**Computed c-axis products of resistivity and mean free path across crystals of two elements**

Using GPAW with PBE, we obtained the c-axis products of resistivity and mean free path of 10 crystals of two elements, listed below. The mean atomic mass is not a calculated result but follows directly from the formula.

| crystal | structure | c-axis product of resistivity and mean free path (×10⁻¹⁶ Ω m²) | mean atomic mass (u) |
|---|---|---|---|
| Pt2Si | I4/mmm | 6.552 | 139 |
| FePd | P4/mmm | 9.076 | 81 |
| LiRh | WC type | 589.400 | 55 |
| CuPd | CsCl type | 9.632 | 85 |
| SrCa | P4/mmm | 16.646 | 64 |
| Re2W | I4/mmm | 5.262 | 185 |
| TaC | rock salt | 7.088 | 96 |
| NbAl3 | I4/mmm | 59.303 | 43 |
| CuPt | P4/mmm | 9.276 | 129 |
| FePt | P4/mmm | 10.348 | 125 |

LiRh shows the largest c-axis product of resistivity and mean free path in the table, at 589.400 ×10⁻¹⁶ Ω m², while Re2W shows the smallest, at 5.262 ×10⁻¹⁶ Ω m². The mean atomic mass and the c-axis product of resistivity and mean free path broadly move in opposite directions: where the mean atomic mass is higher, the c-axis product of resistivity and mean free path is mostly smaller. An exception appears for FePt and FePd, where FePt has the higher mean atomic mass (125 u against 81 u) but a larger c-axis product of resistivity and mean free path (10.348 ×10⁻¹⁶ Ω m² against 9.076 ×10⁻¹⁶ Ω m²).